## Ionisation energy and band gap across films with (0001) faces that contain tin

Below are ionisation energy and band gap of 8 films with (0001) faces that contain tin. All values come from PBEsol calculations in Quantum ESPRESSO.

```
crystal,crystal structure,film,ionisation energy (eV),band gap (eV)
CaSnO3(0001),R-3,15.2 Å,4.4,3.029
MgSnO3(0001),R-3,9.4 Å,6.2,3.023
MgTi2SnO6(0001),–,"9 Å, Sn at the surface",5.9,2.885
CdSnO3(0001),R-3,5.0 Å,6.1,1.983
SnO2(0001),P3_221,10.4 Å,7.4,1.756
RbSn3(0001),P6_3/mmc,5.4 Å,3.5,0.518
SiSn(0001),P6_3/mmc,"13.8 Å, H-capped",4.5,0.430
Sn(0001),P6_3/mmc,"7.6 Å, H-capped",4.6,0.154
```

SnO2(0001) has the highest ionisation energy in the table, 7.4 eV. The lowest ionisation energy, 3.5 eV, belongs to RbSn3(0001). The band gap varies without clear regard to the ionisation energy. The 5 crystals that contain oxygen have a mean ionisation energy of 6.0 eV, the others one of 4.2 eV.